### Table of density of states near the Fermi level and defect formation energy for oxygen interstitials

The table holds calculated density of states near the Fermi level and defect formation energy. It covers 12 oxygen interstitials. The method is r2SCAN, and the program is VASP 6.6.1.

| crystal | crystal structure | defect | DOS within 0.4 eV of the Fermi level (states/eV per atom) | defect formation energy (eV) |
|---|---|---|---|---|
| Si7C | Amm2 | O interstitial, cell of 33 atoms | 0.1 | −3.20 |
| Si4Sn3 | R3m | O interstitial, cell of 43 atoms | 0.1 | −3.88 |
| FeTe2 | Pnnm | O interstitial, cell of 25 atoms | 0.1 | 0.07 |
| Zr3Hf2NbN6 | P2/m | O interstitial, cell of 25 atoms | 0.3 | −0.70 |
| Ti2MoSi6 | C222 | O interstitial, cell of 37 atoms | 0.3 | −0.47 |
| TaC | NiAs type | O interstitial, cell of 37 atoms | 0.3 | 0.04 |
| Ti3WSi8 | Amm2 | O interstitial, cell of 37 atoms | 0.3 | −0.68 |
| TiNbGe4 | F222 | O interstitial, cell of 37 atoms | 0.3 | −0.32 |
| LaCo2B2 | I4/mmm | O interstitial, cell of 26 atoms | 0.4 | −4.14 |
| ZrZn | CsCl type | O interstitial, cell of 33 atoms | 0.4 | −3.88 |
| Cu6SnO8 | Fm-3m | O interstitial, cell of 31 atoms | 0.5 | 0.64 |
| Cs2TaBr6 | Fm-3m | O interstitial, cell of 37 atoms | 0.6 | −2.79 |

Sorting by density of states near the Fermi level gives no clear order in defect formation energy. The defect formation energy ranges from −4.14 eV for the O interstitial in LaCo2B2 to 0.64 eV for the O interstitial in Cu6SnO8.

Only neutral defects are included. The reservoir for exchanged atoms is the pure elements.